Computed maximum zone-centre phonon frequency without LO shift and minimum optical phonon frequency of crystals of three elements

We look at 13 crystals of three elements in this table. The maximum zone-centre phonon frequency without LO shift and minimum optical phonon frequency were calculated with PET-OMat-S, using UPET 0.3.1.

```
crystal,"max. phonon at Γ, no LO shift (cm⁻¹)",min. optical phonon at Γ (cm⁻¹)
EuSiN2 (P3m1),979,157.18
CdNi2O4 (I4_1/a),630,110.46
Hf5Ti3C4 (P3m1),613,29.48
Al3PtRu2 (P4/mmm),352,85.22
Ga7Sb3P4 (R3m),346,29.88
CaAl2S4 (spinel),384,121.95
TiWSe5 (I4mm),295,-66.93
Fe4CoNi2 (R-3m),261,128.94
Al3WN4 (P2/m),687,99.17
Mg6PdSb (Amm2),277,45.13
ThAl8Fe4 (I4/mmm),349,106.58
NaPtGe3 (I4mm),205,71.89
Ta3SbO10 (P4mm),1004,-158.22
```

The minimum optical phonon frequency spans a range from −158.22 cm⁻¹ for Ta3SbO10 to 157.18 cm⁻¹ for EuSiN2. The maximum zone-centre phonon frequency without LO shift and the minimum optical phonon frequency do not follow each other in any clear way in this set. Among the crystals that contain antimony, 3 in all, the mean minimum optical phonon frequency is −27.74 cm⁻¹. Among the others it is 84.39 cm⁻¹. Look at the table of phonon frequencies. A negative value there stands for an imaginary frequency. An imaginary frequency means the structure is not stable in this form.